Below are the calculated minimum optical phonon frequency, formation energy and minimum direct gap of 9 crystals of three elements. All values were obtained with r2SCAN in the unnamed code.

| crystal | structure | min. optical phonon at Γ (cm⁻¹) | formation energy (eV/atom) | minimum direct gap (eV) |
|---|---|---|---|---|
| TiZnF6 | R-3 | 102.27 | -3.286 | 4.65 |
| TiGeO4 | I-4m2 | 195.36 | -2.518 | 3.06 |
| Zn3CdS4 | Pmm2 | 57.80 | -0.942 | 2.25 |
| MgHgS2 | I-42d | 34.57 | -0.942 | 1.70 |
| CaAg2O2 | I4_1/amd | -133.73 | -1.267 | 1.65 |
| TiSiC2 | P6_3mc | 106.39 | -0.256 | 1.21 |
| Zn5Te2Se3 | R3m | 32.91 | -0.705 | 1.04 |
| FePI | Pmn2_1 | 104.04 | 0.102 | 0.91 |
| Ga3InAs4 | Amm2 | 49.05 | -0.417 | 0.40 |

The formation energy ranges from -3.286 eV/atom for TiZnF6 to 0.102 eV/atom for FePI. Crystals with a larger minimum direct gap tend to have a lower formation energy. Zn3CdS4 and CaAg2O2 run against this tendency: Zn3CdS4 has the larger minimum direct gap (2.25 eV against 1.65 eV), yet its formation energy is higher (-0.942 eV/atom against -1.267 eV/atom). For the 3 crystals that contain titanium, the mean formation energy is -2.020 eV/atom. For the remaining crystals it is -0.695 eV/atom.

A negative frequency in the phonon table stands for an imaginary mode and shows that the structure cannot be regarded as stable in this form.